For 10 crystals of three elements, elastic constant C44, volume per atom and minimum optical phonon frequency were calculated with MACE-MPA-0 using MACE 0.3.16. The results are listed below.

| crystal | structure | C44 (GPa) | volume per atom (Å³) | min. optical phonon at Γ (cm⁻¹) |
|---|---|---|---|---|
| V2MnSi | Heusler | 35.46 | 11.98 | -131 |
| SbBrO2 | P4/mmm | 19.66 | 20.86 | -124 |
| CoCu2Ag | P6/mmm | 26.19 | 16.63 | -71 |
| Li3Ga2Ag3 | P-6m2 | 22.63 | 16.40 | 36 |
| NaBiSe2 | R3m | 2.78 | 35.32 | 42 |
| La3InN | Pm-3m | 33.57 | 26.78 | 43 |
| Fe3PdPt | P4mm | 100.70 | 13.61 | 51 |
| Fe5Rh4Ir | P4/m | 116.11 | 13.72 | 81 |
| Sc3InO6 | R-3 | 77.30 | 12.32 | 117 |
| MoSiC2 | P-4m2 | 58.04 | 11.55 | 206 |

In most pairs of crystals, the one with the larger volume per atom has the lower elastic constant C44. The tendency does not hold for Fe5Rh4Ir and V2MnSi. With volume per atom values of 13.72 Å³ and 11.98 Å³, the elastic constant C44 of Fe5Rh4Ir is higher: 116.11 GPa against 35.46 GPa. Of all entries, Fe5Rh4Ir shows the highest elastic constant C44 and NaBiSe2 the lowest: 116.11 GPa against 2.78 GPa.

Where a phonon frequency in the table is negative, the mode is imaginary, and the structure is unstable in this form.